The table below lists the maximum zone-centre phonon frequency without LO shift and Poisson's ratio of 10 crystals that contain oxygen, as calculated with SevenNet-l3i5 in SevenNet. The column of mean atomic masses was derived from the formulas, not from the calculations.

| crystal | structure | mean atomic mass (u) | max. phonon at Γ, no LO shift (cm⁻¹) | Poisson's ratio |
|---|---|---|---|---|
| SiGe2SnO8 | P2 | 35.0 | 772.68 | 0.2792 |
| Ba2ScHfO6 | Fm-3m | 59.4 | 734.89 | 0.2867 |
| ScFeBi2O6 | R3 | 61.5 | 612.74 | 0.3079 |
| AlGaIn2O6 | R3 | 42.2 | 638.19 | 0.3126 |
| MgHf2O5 | Cmcm | 57.7 | 707.27 | 0.3136 |
| Li2NbAsO6 | R3 | 27.8 | 717.14 | 0.3146 |
| Y2SiGeO7 | Cm | 35.5 | 980.60 | 0.3257 |
| AlInCu2O4 | P2/m | 41.6 | 699.72 | 0.3427 |
| ZrWO4 | Pc | 56.5 | 712.68 | 0.3534 |
| La2MnSiO6 | P-1 | 45.7 | 712.57 | 0.3715 |

The highest Poisson's ratio in the table is found for La2MnSiO6, at 0.3715, and the lowest Poisson's ratio for SiGe2SnO8, at 0.2792. When the Poisson's ratio is compared with the mean atomic mass, no consistent pattern is found for these crystals. If AlGaIn2O6 is compared with Li2NbAsO6, the values of Poisson's ratio, 0.3126 and 0.3146, are seen to be close, while those of mean atomic mass, 42.2 u and 27.8 u, are not.